Listed here are 15 crystals of space group Pmc2_1 with their refractive index, lattice parameter c and maximum zone-centre phonon frequency without LO shift. The values come from calculations with PBEsol, run in the unnamed plane-wave code.

| crystal | long-wavelength refractive index | c (Å) | max. phonon at Γ, no LO shift (cm⁻¹) |
|---|---|---|---|
| MgCdTe2 | 2.615 | 7.474 | 251.63 |
| AlCdNO | 2.297 | 5.296 | 733.59 |
| CaAlNO | 2.069 | 5.121 | 713.26 |
| ZnBeS2 | 2.399 | 5.920 | 581.91 |
| AlInP2 | 3.072 | 6.575 | 429.04 |
| ZnAlNO | 2.140 | 5.096 | 764.75 |
| GaAlP2 | 3.068 | 6.334 | 433.75 |
| CdPbTe2 | 3.113 | 6.962 | 151.60 |
| WSnO5 | 1.969 | 5.461 | 1016.79 |
| GaAlN2 | 2.272 | 5.097 | 711.23 |
| HfTiO4 | 1.922 | 6.124 | 972.65 |
| MgZnSe2 | 2.423 | 6.681 | 289.96 |
| MgZnO2 | 1.940 | 5.158 | 544.65 |
| CaF2 | 1.519 | 5.876 | 405.82 |
| ZnBeTe2 | 2.855 | 6.781 | 474.47 |

Of the crystals listed, WSnO5 has the highest maximum zone-centre phonon frequency without LO shift, 1016.79 cm⁻¹, and CdPbTe2 the lowest, 151.60 cm⁻¹. In most cases, a crystal whose lattice parameter c is larger has a lower maximum zone-centre phonon frequency without LO shift. HfTiO4 runs against this tendency: its lattice parameter c of 6.124 Å is larger than that of MgZnO2 (5.158 Å), yet its maximum zone-centre phonon frequency without LO shift, 972.65 cm⁻¹, is higher than the 544.65 cm⁻¹ of MgZnO2. Split by whether they contain oxygen, the crystals give mean maximum zone-centre phonon frequencies without LO shift of 790.95 cm⁻¹ for the 6 that do and 414.38 cm⁻¹ for the others.

As with all calculations of this kind, the results do not show whether each crystal can be made, and some exist only on paper.